## Table of transverse speed of sound, lattice parameter a and formation energy for crystals of space group Pm-3m that contain chlorine

All values in the following table come from PET-OMAD-S calculations in UPET 0.3.1 and give the transverse speed of sound, lattice parameter a and formation energy of 18 crystals of space group Pm-3m that contain chlorine.

```
crystal,transverse speed of sound (km/s),a (Å),formation energy (eV/atom)
RbAg3Cl4,1.44,5.727,-0.6667
K4I3Cl,1.48,6.857,-1.6543
KAg3Cl4,1.49,5.621,-0.7443
Rb3AgCl4,1.67,6.276,-1.4744
Na4I3Cl,1.68,6.256,-1.4524
Ba3SrCl8,1.70,7.165,-2.5918
Rb3KCl4,1.81,6.479,-1.9723
BaSr3Cl8,1.99,6.995,-2.5633
K3AgCl4,1.99,6.015,-1.5322
Li4I3Cl,2.01,5.745,-1.4215
RbK3Cl4,2.04,6.331,-1.9767
Na4Br3Cl,2.06,5.862,-1.6965
Na4ICl3,2.18,5.871,-1.6689
K4HCl3,2.35,6.162,-1.5283
K4H3Cl,2.58,5.914,-0.6340
Na4HCl3,2.83,5.509,-1.3899
Li4HCl3,3.58,4.935,-1.4420
Li4H3Cl,4.87,4.490,-0.6718
```

- Looking at the formation energy, the values span from -2.5918 eV/atom for Ba3SrCl8 to -0.6340 eV/atom for K4H3Cl.
- There is a general tendency for the lattice parameter a to be smaller in crystals whose formation energy is higher, with some exceptions.
- K4H3Cl and Li4HCl3 break the pattern: K4H3Cl has the higher formation energy of the two (-0.6340 eV/atom versus -1.4420 eV/atom), and still its lattice parameter a (5.914 Å) is larger than that of Li4HCl3 (4.935 Å).
- The series Li4HCl3 -1.4420 eV/atom, Na4HCl3 -1.3899 eV/atom, K4HCl3 -1.5283 eV/atom replaces one element by the next heavier one in its group, but the formation energy neither rises nor falls all the way.